The table below lists the formation energy, mean nearest-neighbour distance and density I have calculated so far for 10 crystals of three elements, using PET-MAD-S 1.6 in UPET. Mean atomic masses follow from the formulas alone. They are not output of the calculations.

\begin{tabular}{lrrrr}
\hline
crystal & formation energy (eV/atom) & mean atomic mass (u) & mean nearest-neighbour distance (Å) & density (g/cm³) \\
\hline
TiSiC2 (P3m1) & -0.2751 & 24.99 & 1.920 & 3.543 \\
LiAgF2 (Pmn2\_1) & -2.1264 & 38.20 & 1.967 & 4.953 \\
Ga2MoB2 (Imm2) & 0.1620 & 51.40 & 2.031 & 6.864 \\
Na2PtF6 (P-3m1) & -2.2526 & 39.45 & 2.083 & 5.296 \\
TiInN2 (P4/nmm) & -0.8191 & 47.68 & 2.125 & 7.068 \\
ZrTa2C3 (P-3m1) & -0.8660 & 81.53 & 2.257 & 11.549 \\
CaHF (half-Heusler) & -2.4442 & 20.03 & 2.347 & 2.506 \\
TiVZn6 (P4/mmm) & -0.1700 & 61.39 & 2.683 & 7.290 \\
TiAl2W (P4/mmm) & -0.2101 & 71.42 & 2.773 & 7.614 \\
Pb2SbCl (P4/mmm) & -0.4015 & 142.90 & 3.115 & 7.456 \\
\hline
\end{tabular}

Among these results, CaHF has the lowest density (2.506 g/cm³) and ZrTa2C3 the highest density (11.549 g/cm³). Broadly, a crystal with a higher density also has a higher mean atomic mass in these results. The trend fails for TiInN2 and Ga2MoB2. TiInN2 leads in density, 7.068 g/cm³ to 6.864 g/cm³, and yet its mean atomic mass of 47.68 u is lower than the 51.40 u of Ga2MoB2. For the densities I use the relation density = 1.6605 × (mean atomic mass in u) / (volume per atom in Å³), which gives g/cm³. For the 3 entries that contain fluorine, I get a mean density of 4.252 g/cm³. The other crystals give a mean of 7.341 g/cm³.